**A computational survey of change in volume per atom, maximum gap near the Fermi level, distance to the site's neighbours and substitution energy in mercury-doped crystals**

The table lists the change in volume per atom, maximum gap near the Fermi level, distance to the site's neighbours and substitution energy of 6 mercury-doped crystals, calculated at the PBEsol level with the unnamed plane-wave code.

| crystal | crystal structure | defect | change in volume (%) | max. gap near the Fermi level (eV) | mean distance to neighbours (Å) | substitution energy (eV) |
|---|---|---|---|---|---|---|
| ScTlS2 | P6_3/mmc | Hg-doped, +1% biaxial strain in the (0001) plane, cell of 32 atoms | -0.573 | 0.465 | 2.6946 | 5.69 |
| ZnTe | wurtzite | Hg-doped, cell of 36 atoms | 1.213 | 1.120 | 2.7816 | 0.60 |
| InAg2BiS4 | Pmn2_1 | Hg-doped, cell of 32 atoms | -0.797 | 1.123 | 2.5513 | 1.61 |
| MgAlInO4 | R3m | Hg-doped, cell of 28 atoms | 4.347 | 1.316 | 2.1450 | 8.06 |
| Mg3Zn3SeS5 | P3m1 | Hg-doped, cell of 36 atoms | 1.461 | 1.381 | 2.5870 | 1.20 |
| AlGa2InO6 | R3 | Hg-doped, cell of 40 atoms | 3.000 | 1.508 | 2.2269 | 8.89 |

The largest maximum gap near the Fermi level in the table, 1.508 eV, belongs to Hg-doped AlGa2InO6, and the smallest, 0.465 eV, to Hg-doped ScTlS2. Crystals with a larger maximum gap near the Fermi level tend to have a larger change in volume per atom. A counterexample is given by Hg-doped InAg2BiS4 and Hg-doped ScTlS2. With a maximum gap near the Fermi level of 1.123 eV, Hg-doped InAg2BiS4 exceeds Hg-doped ScTlS2 (0.465 eV) in this respect, but its change in volume per atom, -0.797 %, is smaller than the -0.573 % found for Hg-doped ScTlS2.